Below you will find 19 crystals of space group C2, together with their density and volume per atom. These numbers were calculated using UPET and PET-OMat-S. Bear in mind that the mean atomic mass needs no calculation of this kind, since it comes straight from the formula.

\begin{tabular}{lrrr}
\hline
crystal & density (g/cm³) & volume per atom (Å³) & mean atomic mass (u) \\
\hline
Na6TeSCl2 & 2.107 & 29.041 & 36.9 \\
NaGaP2S7 & 2.251 & 25.418 & 34.5 \\
Na4ZrCO6 & 2.737 & 14.722 & 24.3 \\
Si2CO6 & 2.836 & 10.681 & 18.2 \\
MgZn3C4N8 & 2.864 & 13.791 & 23.8 \\
AlBN2 & 2.999 & 9.109 & 16.5 \\
Cs2AlGaS4 & 3.107 & 32.789 & 61.3 \\
Si3Ge & 3.401 & 19.148 & 39.2 \\
Al7Sb4P3 & 3.550 & 25.688 & 54.9 \\
Si5SnC6 & 4.048 & 11.323 & 27.6 \\
Cd2Sn2AsP3 & 4.842 & 27.009 & 78.8 \\
AlIn4Sb2As3 & 5.133 & 30.880 & 95.5 \\
Sc2AlInN4 & 5.335 & 11.195 & 36.0 \\
Ga3InHg2Se8 & 5.705 & 28.211 & 96.9 \\
Ti3TaSi6Ge2 & 5.983 & 14.764 & 53.2 \\
HfTiO4 & 6.179 & 13.006 & 48.4 \\
ZrTiN2 & 6.325 & 10.968 & 41.8 \\
TiMoSi2Ge2 & 6.488 & 14.727 & 57.5 \\
RuMo & 11.050 & 14.804 & 98.5 \\
\hline
\end{tabular}

The volume per atom ranges from 9.109 Å³ for AlBN2 up to 32.789 Å³ for Cs2AlGaS4. As a rule, crystals with a larger volume per atom also have a higher mean atomic mass, though there are exceptions. Compare Na6TeSCl2 with TiMoSi2Ge2. Although Na6TeSCl2 has the larger volume per atom of the two (29.041 Å³ and 14.727 Å³), its mean atomic mass of 36.9 u is lower than the 57.5 u of TiMoSi2Ge2.